### Calculated minimum direct gap and density for crystals that contain nitrogen

For 16 crystals that contain nitrogen, the minimum direct gap and density were calculated with BEEF-vdW using VASP, and the results are collected in the table below.

<table>
<tr><th>crystal</th><th>minimum direct gap (eV)</th><th>density (g/cm³)</th></tr>
<tr><td>ZrPbN2 (R-3m)</td><td>1.120</td><td>8.917</td></tr>
<tr><td>Ge2N2O (Cmc2_1)</td><td>2.757</td><td>4.420</td></tr>
<tr><td>SrZrN2 (R-3m)</td><td>0.874</td><td>5.792</td></tr>
<tr><td>Y2TaN3O (Immm)</td><td>0.361</td><td>7.150</td></tr>
<tr><td>Si3N4 (P6_3/m)</td><td>4.709</td><td>3.151</td></tr>
<tr><td>Ga4CN2O (I-42m)</td><td>1.514</td><td>5.646</td></tr>
<tr><td>GaN (wurtzite)</td><td>1.725</td><td>5.852</td></tr>
<tr><td>Al3InN4 (Amm2)</td><td>1.910</td><td>4.371</td></tr>
<tr><td>AlN (wurtzite)</td><td>4.237</td><td>3.196</td></tr>
<tr><td>La2TaN3O (Immm)</td><td>0.462</td><td>8.110</td></tr>
<tr><td>Hf2GeN4 (I-42d)</td><td>1.843</td><td>8.887</td></tr>
<tr><td>CaZrN2 (R-3m)</td><td>1.198</td><td>4.903</td></tr>
<tr><td>Mg2ZnC3N6 (C2/m)</td><td>3.207</td><td>2.888</td></tr>
<tr><td>Sc2TaN3O (Immm)</td><td>0.287</td><td>6.027</td></tr>
<tr><td>Lu2TaN3O (Immm)</td><td>0.373</td><td>10.301</td></tr>
<tr><td>YN (rock salt)</td><td>0.700</td><td>5.764</td></tr>
</table>

The highest density here is that of Lu2TaN3O, 10.301 g/cm³, and the lowest is found for Mg2ZnC3N6, 2.888 g/cm³. Crystals with a larger minimum direct gap tend to have a lower density, although the trend is not perfect. Compare Hf2GeN4 with YN: Hf2GeN4 has the larger minimum direct gap (1.843 eV against 0.700 eV) but the higher density (8.887 g/cm³ against 5.764 g/cm³). The mean density is 7.897 g/cm³ among the 4 crystals that contain tantalum and 5.316 g/cm³ among the remainder. The density increases steadily along the series Sc2TaN3O 6.027 g/cm³, Y2TaN3O 7.150 g/cm³, La2TaN3O 8.110 g/cm³, in which a single element is replaced by the next one down its group.